Here we look at 7 films with (001) faces. For each one, the mean nearest-neighbour distance, band gap and surface energy were computed with r2SCAN+rVV10, using VASP, and the results are collected in the table.

```
crystal       crystal structure    film  mean nearest-neighbour distance (Å)  band gap (eV)  surface energy (J/m²)
AgW2(001)                  Fmmm   6.9 Å                                 2.70          0.000                   4.38
ReW2(001)                  Fmmm  19.9 Å                                 2.67          0.000                   3.96
W2MoSi6(001)               C222  19.8 Å                                 2.52          0.000                   2.38
AlN(001)              rock salt   6.1 Å                                 2.00          3.669                   1.80
YSb(001)              rock salt  15.3 Å                                 3.06          0.000                   0.73
In(001)                     bcc  11.2 Å                                 3.19          0.000                   0.59
BaO2(001)                I4/mmm   6.9 Å                                 1.89          2.877                   0.46
```

Scanning the mean nearest-neighbour distance column, you will find the largest value for In(001), at 3.19 Å, and the smallest for BaO2(001), at 1.89 Å. As a rough rule, crystals with a larger band gap tend to have a smaller mean nearest-neighbour distance. The trend breaks for AlN(001) and BaO2(001): AlN(001) has a larger band gap (3.669 eV, against 2.877 eV for BaO2(001)), but the mean nearest-neighbour distance of AlN(001) is larger, at 2.00 Å against 1.89 Å.